Computed band gap, lattice parameter b, lattice parameter c and density: crystals of space group P-1 that contain sulfur

For 8 crystals of space group P-1 that contain sulfur, band gap, lattice parameter b, lattice parameter c and density were calculated with r2SCAN+D3(BJ)-ATM in the unnamed plane-wave code and are tabulated below.

| crystal | band gap (eV) | b (Å) | c (Å) | density (g/cm³) |
|---|---|---|---|---|
| H5C9SClO | 1.4 | 8.79 | 11.23 | 1.7 |
| TeH2C6S2I2 | 0.6 | 8.17 | 9.59 | 3.3 |
| H16C11S2 | 1.8 | 6.32 | 14.16 | 1.4 |
| C4S3N5 | 0.0 | 8.43 | 9.95 | 2.2 |
| H2C7S6 | 1.2 | 6.42 | 12.26 | 2.0 |
| H2C6S2I2O | 0.0 | 7.55 | 9.79 | 3.1 |
| H2SeC6S2I2 | 0.0 | 8.41 | 8.91 | 3.4 |
| As2H2C9S2Cl2 | 0.9 | 8.63 | 9.91 | 2.4 |

A higher density mostly goes with a smaller lattice parameter c. Compared with H5C9SClO, H2C7S6 has a higher density (2.0 g/cm³, 1.7 g/cm³) and still a larger lattice parameter c (12.26 Å, 11.23 Å).

For the 3 entries that contain iodine, the mean density comes to 3.3 g/cm³, compared with 1.9 g/cm³ for the rest. Of all entries, H2SeC6S2I2 has the highest density, at 3.4 g/cm³, and H16C11S2 the lowest, at 1.4 g/cm³.